**Screening of crystals of three elements: densities of states near the Fermi level**

Listed below are the densities of states near the Fermi level of 11 crystals of three elements, as obtained from calculations at the PBE level with CP2K. The geometries were taken from an earlier relaxation with PBEsol. It should be added that the mean atomic mass follows from the formula alone and is not an outcome of the calculations.

```
crystal           DOS within 0.2 eV of the Fermi level (states/eV per atom)  mean atomic mass (u)
In3CuAg (P3m1)                                                        0.355                   103
YGa3Pt (I-4m2)                                                        0.421                    99
Mg2WB6 (P6/mmm)                                                       0.248                    33
Ta4NbC5 (R-3m)                                                        0.340                    88
InPt2As (Pmn2_1)                                                      0.294                   145
CoAg2Sn2 (P-6m2)                                                      0.411                   102
Al3AsN2 (P3m1)                                                        0.190                    31
HfTiB2 (Pmn2_1)                                                       0.504                    62
Ti2Te2O (P-6m2)                                                       1.028                    73
TaSiC2 (P6_3mc)                                                       0.340                    58
Ti2AlAs3 (P-6m2)                                                      0.476                    58
```

For the crystals listed, density of states near the Fermi level and mean atomic mass appear to be unrelated, at least in any clear way. Among the crystals in the table, Ti2Te2O has the highest density of states near the Fermi level, at 1.028 states/eV per atom, and Al3AsN2 has the lowest density of states near the Fermi level, at 0.190 states/eV per atom. Of the crystals in the table, 3 contain titanium. Their density of states near the Fermi level averages 0.669 states/eV per atom, against 0.325 states/eV per atom for the others.